For this exercise we take 13 single layers and tabulate their electron affinity, minimum direct gap and ionisation energy. Every value was calculated with PBE, using GPAW 26.7.0. It should be borne in mind that the atomic positions and cell shapes come from a prior relaxation with PBEsol.

```
crystal      electron affinity (eV)  minimum direct gap (eV)  ionisation energy (eV)
BiSbTe2S                        4.3                      1.1                   5.133
CdBiClO2                        3.6                      3.3                   6.826
Sb2Se3                          4.3                      0.8                   5.120
AlGaP2S6                        3.7                      1.5                   5.125
HgPSeS2                         4.1                      1.8                   5.917
NaNbCl6                         5.3                      2.4                   7.682
NbHgSeS2                        4.6                      1.4                   5.970
GeO                             3.2                      2.1                   5.329
Pb2BrN                          4.7                      1.1                   5.696
Sb2As2Te3S3                     4.3                      0.3                   4.594
BePTe3                          4.4                      0.4                   4.805
Zr3HfSe6S2                      5.2                      0.3                   5.540
Sc2Te2Se                        4.9                      0.9                   5.080
```

Crystals with a higher ionisation energy tend, on the whole, to have a larger minimum direct gap as well. Compare Zr3HfSe6S2 with Sc2Te2Se. The ionisation energy of Zr3HfSe6S2 is higher (5.540 eV against 5.080 eV), while its minimum direct gap is smaller (0.3 eV against 0.9 eV).

Comparing NbHgSeS2 with GeO gives another exception. Although NbHgSeS2 has the higher ionisation energy, at 5.970 eV against 5.329 eV, its minimum direct gap of 1.4 eV is smaller than the 2.1 eV found for GeO. Of the crystals listed, 4 contain tellurium. Their mean minimum direct gap is 0.7 eV, against 1.6 eV for the others.